## Calculated surface energy and mean nearest-neighbour distance of films with (100) faces

The table lists the surface energy and mean nearest-neighbour distance of 16 films with (100) faces, calculated with PET-MAD-S 1.6+D3(BJ) in UPET.

| crystal | crystal structure | film | surface energy (J/m²) | mean nearest-neighbour distance (Å) |
|---|---|---|---|---|
| NbVO5(100) | Pmn2_1 | 5.6 Å | 0.671 | 1.72 |
| AlGaO3(100) | C2/m | 17.7 Å | 1.046 | 1.84 |
| ZrTiO4(100) | I-4m2 | 5.9 Å | 1.076 | 1.89 |
| HfO2(100) | P4_2/nmc | 3.6 Å | 1.317 | 1.99 |
| GaB2As3(100) | Imm2 | 7.2 Å | 1.156 | 2.10 |
| Cu2SiS3(100) | Cmc2_1 | 10.8 Å | 0.456 | 2.15 |
| Sc2InN3(100) | P2_1/m | 16.6 Å | 2.977 | 2.18 |
| LaLuO3(100) | Pnma | 8.8 Å | 1.446 | 2.18 |
| YSc2InN4(100) | I-4m2 | 11.6 Å | 1.429 | 2.23 |
| BaZnPF(100) | P4/nmm | 4.2 Å | 0.850 | 2.43 |
| Al3Ga2As5(100) | I-4m2 | 8.1 Å | 0.922 | 2.43 |
| Al4GaAs5(100) | I-4 | 18.0 Å | 1.588 | 2.45 |
| Ga2InAs3(100) | Imm2 | 6.1 Å | 0.798 | 2.47 |
| Al4RuOs(100) | C2/m | 8.4 Å | 2.130 | 2.57 |
| BaAl2Te4(100) | I422 | 4.2 Å | 0.307 | 2.77 |
| BaSrBi(100) | Imm2 | 7.7 Å | 0.539 | 3.48 |

Of all entries, BaSrBi(100) reaches the largest mean nearest-neighbour distance (3.48 Å), while NbVO5(100) shows the smallest (1.72 Å). Sorting by mean nearest-neighbour distance leaves the surface energy without a recognizable pattern. A close match in mean nearest-neighbour distance (2.15 Å for Cu2SiS3(100), 2.18 Å for Sc2InN3(100)) comes with a clear difference in surface energy (0.456 J/m² for Cu2SiS3(100), 2.977 J/m² for Sc2InN3(100)).